# Calculated lattice parameter a and density of crystals of space group R3m that contain phosphorus

The table below lists the lattice parameter a and density of 9 crystals of space group R3m that contain phosphorus, calculated with rVV10 in the unnamed code. The column with the mean atomic mass is derived from the formula and not from any calculation.

```
crystal      a (Å)  mean atomic mass (u)  density (g/cm³)
InSnPBr     4.1178                  86.1            5.110
ZnSb2P2I2   3.9997                  89.2            4.863
LuSnPBr     3.8752                 101.1            5.986
BP          3.2183                  20.9            2.077
AlGaSbP     4.1734                  62.4            4.024
SiPbP2      3.8040                  74.3            4.618
ZnIn2P2I2   4.1660                  87.3            4.668
ZnIn2P2Br2  4.1014                  73.8            4.293
ZnIn2P2Cl2  4.2103                  61.1            3.831
```

Knowing the lattice parameter a of a crystal in this table gives no clear indication of its mean atomic mass. Among these crystals, ZnIn2P2Cl2 has the largest lattice parameter a, at 4.2103 Å, and BP the smallest, at 3.2183 Å.